Maximum zone-centre phonon frequency without LO shift and minimum optical phonon frequency of crystals of space group F-43m that contain tungsten

Listed here are 6 crystals of space group F-43m that contain tungsten together with their maximum zone-centre phonon frequency without LO shift and minimum optical phonon frequency. The values come from PBEsol calculations run in Quantum ESPRESSO 7.5. Unlike the other columns, the mean atomic mass is taken from the formula, not calculated.

```
crystal  max. phonon at Γ, no LO shift (cm⁻¹)  min. optical phonon at Γ (cm⁻¹)  mean atomic mass (u)
BeWO4                                 1084.13                               30                 42.81
WTeS                                   419.58                               47                114.50
TaNbRuW                                246.81                              150                139.69
TaRuWMo                                235.73                              125                140.45
TaNbW2                                 236.55                              163                160.38
TaW2Mo                                 230.84                              172                161.15
```

At 172 cm⁻¹, the minimum optical phonon frequency of TaW2Mo is the highest in the set. At the other end is BeWO4, with 30 cm⁻¹. Crystals with a higher mean atomic mass tend to have a higher minimum optical phonon frequency as well. For TaRuWMo and TaNbRuW, the relation is reversed. The mean atomic mass of TaRuWMo is higher (140.45 u against 139.69 u), but its minimum optical phonon frequency is lower (125 cm⁻¹ against 150 cm⁻¹).